Maximum shift of a host atom and outward shift of the neighbours of point defects in crystals that contain tantalum

This table contains calculated values of the maximum shift of a host atom and outward shift of the neighbours for 9 point defects in crystals that contain tantalum. The calculations were made with EAM in LAMMPS 22 Jul 2025.

| crystal | crystal structure | defect | max. shift of a host atom (Å) | mean outward shift of neighbours (Å) |
|---|---|---|---|---|
| TaCo6Mo | P4/mmm | Co vacancy (next to 8 Co and 4 Mo), cell of 31 atoms | 0.31 | -0.1 |
| TaCoW2 | F-43m | W vacancy (next to 4 Co and 4 W), cell of 31 atoms | 0.13 | -0.1 |
| TaW5Mo2 | Pm | W vacancy (next to 1 Mo, 1 Ta and 6 W), cell of 31 atoms | 0.08 | -0.1 |
| Ta8Pt | I4/mmm | Ta vacancy (14-fold site), cell of 26 atoms | 0.05 | 0.0 |
| Ta2W | P4/mmm | Ta vacancy (next to 8 W), cell of 23 atoms | 0.04 | 0.0 |
| TiTaNi4 | F-43m | Ni-on-Ta antisite, cell of 24 atoms | 0.03 | 0.0 |
| TaW | Cmmm | Ta-on-W antisite, cell of 32 atoms | 0.03 | 0.0 |
| TaWMo | I4mm | Mo-on-Ta antisite, cell of 27 atoms | 0.02 | 0.0 |
| TaWMo2 | Heusler | Mo-on-Ta antisite, cell of 32 atoms | 0.02 | 0.0 |

Where the maximum shift of a host atom is larger, the outward shift of the neighbours is usually smaller.